Let me start with what is in the table: 8 crystals that contain germanium and their volume per atom and estimated Vickers hardness, each value from a UPET 0.3.1 calculation with PET-OMAD-S.

<table>
<tr><th>crystal</th><th>volume per atom (Å³)</th><th>estimated Vickers hardness (GPa)</th></tr>
<tr><td>Si3Ge3N8 (Cc)</td><td>11.41</td><td>15.97</td></tr>
<tr><td>Ge5SnC6 (Cm)</td><td>12.54</td><td>18.78</td></tr>
<tr><td>Ge3Sn3N8 (C2)</td><td>12.98</td><td>7.56</td></tr>
<tr><td>Si7GeC2 (Cm)</td><td>15.72</td><td>10.30</td></tr>
<tr><td>Si11Ge (C2)</td><td>20.23</td><td>7.53</td></tr>
<tr><td>Si5Ge (C2/m)</td><td>20.41</td><td>7.32</td></tr>
<tr><td>Ge9Sn4C3 (P3m1)</td><td>20.81</td><td>5.46</td></tr>
<tr><td>Si3Ge3Sn2 (Pm)</td><td>24.38</td><td>4.79</td></tr>
</table>

Nothing in the table has a volume per atom above that of Si3Ge3Sn2, 24.38 Å³, or below that of Si3Ge3N8, 11.41 Å³. There's a trend here: go to a larger volume per atom and the estimated Vickers hardness tends to be lower. Take Ge5SnC6 and Si3Ge3N8, though. The volume per atom of Ge5SnC6 is larger, 12.54 Å³ to 11.41 Å³, but its estimated Vickers hardness, at 18.78 GPa, is higher than the 15.97 GPa of Si3Ge3N8.